# Crystals of three elements: maximum zone-centre phonon frequency without LO shift, mean nearest-neighbour distance and Debye temperature

Consider 18 crystals of three elements. For each of them, maximum zone-centre phonon frequency without LO shift, mean nearest-neighbour distance and Debye temperature were calculated with PET-OMat-S, using UPET 0.3.1, and the results are collected in the table.

```
crystal   structure  max. phonon at Γ, no LO shift (cm⁻¹)  mean nearest-neighbour distance (Å)  elastic Debye temperature (K)
Cu2SbBr        R-3m                                   165                                2.705                          202.0
Cu3BrCl2       Immm                                   173                                2.530                          180.3
In3Ni2Pd       Cmmm                                   229                                2.687                          284.9
CoPdGe2        P2_1                                   241                                2.446                          259.6
Ga3CoCu        P3m1                                   254                                2.443                          378.9
ZrCoGe2      Pmc2_1                                   259                                2.498                          311.2
Pd5RuGe3       Amm2                                   263                                2.510                          256.4
Nb3Te5Se         Cm                                   264                                2.727                          267.7
Ni2Cu2Ir       R-3m                                   266                                2.530                          393.5
Co2Cu2Ag       R-3m                                   290                                2.511                          334.6
Al4Ni3Ag     P4/mmm                                   352                                2.532                          424.0
Al3GaS6          R3                                   382                                2.400                          472.5
HfTaSi         Pnma                                   390                                2.653                          342.5
Hf5NbN6        C2/m                                   545                                2.234                          463.1
NbVN2          P3m1                                   571                                1.933                          333.9
RuAsN        Pmn2_1                                   597                                1.981                          571.5
HfNbO4        P-4m2                                   626                                2.076                          431.1
TaSiC2           Pm                                   780                                1.951                          438.6
```

The Debye temperature ranges from 180.3 K for Cu3BrCl2 up to 571.5 K for RuAsN. If the rows are compared pairwise, the one with the higher maximum zone-centre phonon frequency without LO shift usually also has the higher Debye temperature.

NbVN2 runs against this trend. Its maximum zone-centre phonon frequency without LO shift is higher than that of Ni2Cu2Ir (571 cm⁻¹ against 266 cm⁻¹), yet its Debye temperature is lower (333.9 K against 393.5 K). Among the crystals, 3 contain nitrogen. Their mean Debye temperature is 456.2 K, while that of the others is 331.9 K.